Listed are 10 crystals that contain gold and their electron mean free path at 300 K and electron–phonon coupling constant. The calculations used r2SCAN and were carried out in the unnamed plane-wave code.

```
crystal,electron mean free path at 300 K (nm),electron–phonon coupling λ
YAu2 (I4/mmm),15,0.222
Ag3Au (I4/mmm),39,0.162
AuRhSn2 (P-3m1),9,0.472
CoAuSn4 (P4/mmm),9,0.348
BaAl2AuGe (I4mm),10,0.351
AuPd (P4/mmm),42,0.127
InAgAu2 (I-4m2),12,0.468
CuAu3 (Cmmm),23,0.258
AuPdSn2 (P-3m1),10,0.480
Au3Pd (I4/mmm),44,0.128
```

There is a broad trend in the table. A larger electron–phonon coupling constant tends to go with a shorter electron mean free path at 300 K, though not in every case. Compare InAgAu2 with CoAuSn4. With 0.468 against 0.348, InAgAu2 has the larger electron–phonon coupling constant. Its electron mean free path at 300 K, however, is longer, at 12 nm against 9 nm. Of the crystals listed, 3 contain tin. Their mean electron mean free path at 300 K is 9 nm, while the remaining crystals average 26 nm.